The table lists 6 crystals that contain sulfur with their effective electron mass, effective hole mass and minimum direct gap, calculated with rSCAN in Quantum ESPRESSO. Prior to these calculations, all structures had been relaxed with r2SCAN. Unlike the other columns, the mean atomic mass is fixed by the formula.

```json
[
  {"crystal": "NaLiS2", "structure": "P6_3/mmc", "electron mass (mₑ)": 0.7, "hole mass (mₑ)": 0.97, "mean atomic mass (u)": 23.51, "minimum direct gap (eV)": 1.67},
  {"crystal": "MgS", "structure": "wurtzite", "electron mass (mₑ)": 0.3, "hole mass (mₑ)": 0.70, "mean atomic mass (u)": 28.18, "minimum direct gap (eV)": 4.04},
  {"crystal": "ZnS", "structure": "wurtzite", "electron mass (mₑ)": 0.2, "hole mass (mₑ)": 0.47, "mean atomic mass (u)": 48.72, "minimum direct gap (eV)": 2.71},
  {"crystal": "SrS2", "structure": "I4/mmm", "electron mass (mₑ)": 1.0, "hole mass (mₑ)": 0.90, "mean atomic mass (u)": 50.58, "minimum direct gap (eV)": 1.98},
  {"crystal": "Na2TaNbS6", "structure": "R3", "electron mass (mₑ)": 0.5, "hole mass (mₑ)": 0.96, "mean atomic mass (u)": 51.22, "minimum direct gap (eV)": 1.28},
  {"crystal": "Zr3HfS8", "structure": "Amm2", "electron mass (mₑ)": 0.2, "hole mass (mₑ)": 0.42, "mean atomic mass (u)": 59.05, "minimum direct gap (eV)": 1.23}
]
```

Where the mean atomic mass is higher, the minimum direct gap is mostly smaller. An exception is ZnS: its mean atomic mass is higher than that of NaLiS2 (48.72 u against 23.51 u), yet its minimum direct gap is larger (2.71 eV against 1.67 eV).